Calculated values of density of states near the Fermi level and density for crystals of four elements

I computed the density of states near the Fermi level and density of 8 crystals of four elements at the r2SCAN level with the unnamed code, and the table below summarizes the values. Unlike the other columns, the mean atomic mass was not calculated but obtained from the formula.

| crystal | structure | DOS within 0.2 eV of the Fermi level (states/eV per atom) | mean atomic mass (u) | density (g/cm³) |
|---|---|---|---|---|
| TiRu2MoN4 | P3m1 | 0.67 | 50.25 | 8.27 |
| TiNiSi2Ge2 | C2 | 0.48 | 51.33 | 5.93 |
| Ti3Ni3SiGe2 | P-6 | 0.56 | 54.78 | 6.75 |
| GaInSbN3 | I4mm | 0.21 | 58.05 | 7.30 |
| HfCdCu2O4 | P-3m1 | 0.36 | 60.25 | 7.12 |
| Nb2WCN2 | Amm2 | 0.15 | 68.28 | 10.51 |
| KIn2TlC2 | P-6m2 | 0.19 | 82.86 | 6.30 |
| Ga2InB2Sb5 | R3m | 0.08 | 88.47 | 5.74 |

In this set, the density of states near the Fermi level is highest for TiRu2MoN4 and lowest for Ga2InB2Sb5. Crystals with a higher mean atomic mass tend to have a lower density of states near the Fermi level, although the trend is not without exceptions. For Ti3Ni3SiGe2 and TiNiSi2Ge2, the trend is reversed: Ti3Ni3SiGe2 has the higher mean atomic mass of the two (54.78 u and 51.33 u), but the density of states near the Fermi level of Ti3Ni3SiGe2 (0.56 states/eV per atom) is higher than that of TiNiSi2Ge2 (0.48 states/eV per atom). The mean density of states near the Fermi level is 0.57 states/eV per atom among the 3 crystals that contain titanium and 0.20 states/eV per atom among the others.